**Maximum atomic spin moment and density of states near the Fermi level, computed for crystals that contain iron**

For 11 crystals that contain iron, this entry gives maximum atomic spin moment and density of states near the Fermi level as obtained from PBE calculations in SIESTA 5.4.2. All structures were first relaxed with PBEsol.

```json
[
  {"crystal": "Ba2FeWO6", "structure": "Fm-3m", "max. spin moment of an atom (μB)": 3.7, "DOS within 0.2 eV of the Fermi level (states/eV per atom)": 0.2},
  {"crystal": "Fe4C", "structure": "Pm-3m", "max. spin moment of an atom (μB)": 3.0, "DOS within 0.2 eV of the Fermi level (states/eV per atom)": 1.0},
  {"crystal": "Fe2CoPd", "structure": "P4/mmm", "max. spin moment of an atom (μB)": 2.9, "DOS within 0.2 eV of the Fermi level (states/eV per atom)": 0.7},
  {"crystal": "FeNi3Ir3Ge", "structure": "P4mm", "max. spin moment of an atom (μB)": 2.7, "DOS within 0.2 eV of the Fermi level (states/eV per atom)": 1.0},
  {"crystal": "MnGaFe", "structure": "P6_3/mmc", "max. spin moment of an atom (μB)": 2.7, "DOS within 0.2 eV of the Fermi level (states/eV per atom)": 1.1},
  {"crystal": "Fe2Co5Pt3", "structure": "P3m1", "max. spin moment of an atom (μB)": 2.6, "DOS within 0.2 eV of the Fermi level (states/eV per atom)": 1.1},
  {"crystal": "FeCo", "structure": "I4_1/amd", "max. spin moment of an atom (μB)": 2.5, "DOS within 0.2 eV of the Fermi level (states/eV per atom)": 1.0},
  {"crystal": "FeCoB", "structure": "Ima2", "max. spin moment of an atom (μB)": 2.1, "DOS within 0.2 eV of the Fermi level (states/eV per atom)": 0.6},
  {"crystal": "FeMoB2", "structure": "Pmc2_1", "max. spin moment of an atom (μB)": 1.6, "DOS within 0.2 eV of the Fermi level (states/eV per atom)": 0.6},
  {"crystal": "Ti4FeNiIr2", "structure": "R-3m", "max. spin moment of an atom (μB)": 1.3, "DOS within 0.2 eV of the Fermi level (states/eV per atom)": 0.8},
  {"crystal": "FeNi3B4", "structure": "Amm2", "max. spin moment of an atom (μB)": 0.9, "DOS within 0.2 eV of the Fermi level (states/eV per atom)": 0.4}
]
```

The 3 crystals that contain boron have a mean density of states near the Fermi level of 0.5 states/eV per atom. The others average 0.9 states/eV per atom. In this set, the maximum atomic spin moment does not follow the density of states near the Fermi level in any recognizable way.